**Electron affinity and minimum direct gap across a set of films with (11-20) faces**

Using VASP at the MS2 level, we computed the electron affinity and minimum direct gap of 14 films with (11-20) faces. The table collects these results. Keep in mind that the geometries come from an r2SCAN relaxation carried out beforehand.

| crystal | crystal structure | film | electron affinity (eV) | minimum direct gap (eV) |
|---|---|---|---|---|
| MgCdSeS(11-20) | P3m1 | 8.3 Å | 3.7 | 2.539 |
| KBrO3(11-20) | R3m | 11.9 Å | 2.3 | 4.409 |
| CdPbTeSe(11-20) | R3m | 8.5 Å | 3.8 | 1.631 |
| Al3Ga2Sb5(11-20) | R3m | 8.7 Å | 4.1 | 1.344 |
| MgPbSeS(11-20) | P-6m2 | 9.9 Å | 4.0 | 1.234 |
| Pb2SeS(11-20) | R-3m | 4.3 Å | 3.1 | 1.971 |
| MgZnTe2(11-20) | R3m | 8.8 Å | 3.3 | 2.440 |
| SiSn(11-20) | wurtzite | 4.2 Å, H-capped | 2.6 | 3.345 |
| AlInAs2(11-20) | P3m1 | 10.4 Å | 3.9 | 1.533 |
| Si2GeSn(11-20) | R3m | 10.3 Å, H-capped | 3.4 | 1.404 |
| CsAsF6(11-20) | R-3 | 11.1 Å | 3.3 | 6.230 |
| Al2InBP4(11-20) | P3m1 | 9.4 Å | 3.9 | 1.315 |
| AlBPN(11-20) | P3m1 | 7.9 Å | 3.3 | 2.097 |
| Cd2SeS(11-20) | P3m1 | 6.3 Å | 3.9 | 2.174 |

The electron affinity ranges from 2.3 eV for KBrO3(11-20) to 4.1 eV for Al3Ga2Sb5(11-20). Compare the electron affinity with the minimum direct gap: where the first is larger, the second is usually smaller. Compare MgCdSeS(11-20) with Pb2SeS(11-20). Although MgCdSeS(11-20) has the larger electron affinity of the two (3.7 eV against 3.1 eV), its minimum direct gap of 2.539 eV is larger than the 1.971 eV of Pb2SeS(11-20).